For this exercise, the mean nearest-neighbour distances of 18 crystals of space group Pmm2 were calculated with PBE, using VASP, and collected in the table below. Unlike the other columns, the mean atomic mass was not calculated but taken from the chemical formula.

| crystal | mean nearest-neighbour distance (Å) | mean atomic mass (u) |
|---|---|---|
| Zr2HfVO8 | 2.034 | 45.0 |
| CaS3 | 2.494 | 34.1 |
| Ge2Sn2TeSeS2 | 2.728 | 81.7 |
| Ta2NbCrP4 | 2.455 | 78.8 |
| PtRu11 | 2.644 | 108.9 |
| Ga4As3P | 2.439 | 66.8 |
| In2Cu3Ag3 | 2.789 | 93.0 |
| CaPbPI | 2.826 | 101.3 |
| CaCdSbI | 2.924 | 100.3 |
| Ni2PtSi | 2.432 | 85.1 |
| HfTa2NbSi4 | 2.662 | 93.2 |
| ZrTi2WSi4 | 2.580 | 60.4 |
| TaNbNi6 | 2.535 | 78.3 |
| Lu2Zn4CoPb4 | 2.868 | 136.3 |
| MgCdPCl | 2.496 | 50.8 |
| Zn2Cd2TeS3 | 2.476 | 72.4 |
| Ta3VS10 | 2.318 | 65.3 |
| KScSn2O6 | 2.097 | 41.7 |

When the crystals were compared by mean atomic mass and by mean nearest-neighbour distance, a higher mean atomic mass was mostly matched by a larger mean nearest-neighbour distance. This did not hold for Ni2PtSi and ZrTi2WSi4. Although the mean atomic mass was higher for Ni2PtSi (85.1 u) than for ZrTi2WSi4 (60.4 u), the mean nearest-neighbour distance of Ni2PtSi (2.432 Å) was smaller than that of ZrTi2WSi4 (2.580 Å).